The following table holds results for 6 crystals that contain oxygen, namely their band gaps. These were computed with r2SCAN in VASP. The calculations start from structures that were relaxed earlier with LDA. No calculation is involved in the mean atomic mass, which is obtained from the formula.

| crystal | mean atomic mass (u) | band gap (eV) |
|---|---|---|
| WMoO5 (Amm2) | 51.4 | 0.00 |
| TaAlGe2O6 (Fm-3m) | 44.9 | 2.37 |
| Mg8S3O5 (C2) | 23.2 | 2.03 |
| Ba2LaTaO6 (P4/mmm) | 69.1 | 0.00 |
| Na2CdSe2O6 (R-3m) | 37.5 | 4.39 |
| ZnIn2GeO6 (P-6m2) | 46.4 | 0.00 |

As a general tendency, the band gap and the mean atomic mass move in opposite directions: crystals whose band gap is larger usually have a lower mean atomic mass. This does not hold for TaAlGe2O6 and Mg8S3O5. Although TaAlGe2O6 has the larger band gap of the two (2.37 eV against 2.03 eV), its mean atomic mass is higher, at 44.9 u against 23.2 u.